For each of 10 point defects in crystals that contain oxygen the table gives maximum gap near the Fermi level and maximum atomic spin moment from PBE calculations run in the unnamed code.

```
crystal,crystal structure,defect,max. gap near the Fermi level (eV),max. spin moment of an atom (μB)
NbFeO4,I-4m2,"Zn-doped, cell of 48 atoms",0.336,3.55
GeSnO4,Cmmm,"Ge vacancy, cell of 23 atoms",1.206,0.48
YInO3,R32,"N-doped, cell of 30 atoms",1.265,0.65
TiO2,Pnnm,"12.5% H, −1.5% biaxial strain in the (100) plane",2.036,0.27
YTaO4,P2/c,12.5% N,2.525,0.55
LaCuO2,R-3m,"Cu vacancy, cell of 31 atoms",2.626,0.13
Lu2TaNbO8,P2,"Br-doped, cell of 24 atoms",3.286,0.37
Al3GaO6,Cm,"Al vacancy (site 2 of 3), cell of 29 atoms",3.499,0.63
Mg2SiGeO6,R3,"Al-doped, cell of 40 atoms",4.328,0.06
SiO2,P3_121,4.17% Al,5.456,0.13
```

The largest maximum gap near the Fermi level belongs to SiO2 with 4.17% Al, at 5.456 eV, and the smallest maximum gap near the Fermi level to Zn-doped NbFeO4, at 0.336 eV. In this table, a larger maximum gap near the Fermi level usually comes with a smaller maximum atomic spin moment. An exception: the Al vacancy in Al3GaO6 has a larger maximum gap near the Fermi level than TiO2 with 12.5% H (3.499 eV against 2.036 eV), yet its maximum atomic spin moment is larger (0.63 μB against 0.27 μB).